## Table of band gap on the k-point mesh and net spin moment per atom for crystals that contain chromium

VASP 6.6.1 calculations with r2SCAN gave the band gap on the k-point mesh and net spin moment per atom of the 10 crystals that contain chromium tabulated below. Geometries come from a prior relaxation with PBE+U. A gap below 0.1 eV counts as zero.

\begin{tabular}{lrrr}
\hline
crystal & structure & gap on the k-point mesh (eV) & net moment per atom (μB) \\
\hline
Y2Cr2Al2O9 & Pbam & 2.64 & 0.000 \\
Na3Cr2FeO6 & C2/m & 1.06 & 0.000 \\
Rb3KCr2F12 & P-4m2 & 0.65 & 0.223 \\
Na4CrAuO5 & Cmcm & 0.60 & 0.273 \\
CrCdO3 & Pnma & 0.36 & 0.400 \\
Ba3Cr2SnO9 & P6\_3mc & 0.23 & 0.267 \\
MgZnCr2O6 & R3 & 0.00 & 0.400 \\
CaCr7O12 & Im-3 & 0.00 & 1.000 \\
Ba4CaCr5O15 & P4/m & 0.00 & 0.400 \\
MnZn2Cr2O8 & P2\_1/c & 0.00 & 0.538 \\
\hline
\end{tabular}

Crystals with a larger band gap on the k-point mesh mostly have a smaller net spin moment per atom. Against this, Na4CrAuO5 has a larger band gap on the k-point mesh than Ba3Cr2SnO9 (0.60 eV against 0.23 eV) but a larger net spin moment per atom (0.273 μB against 0.267 μB).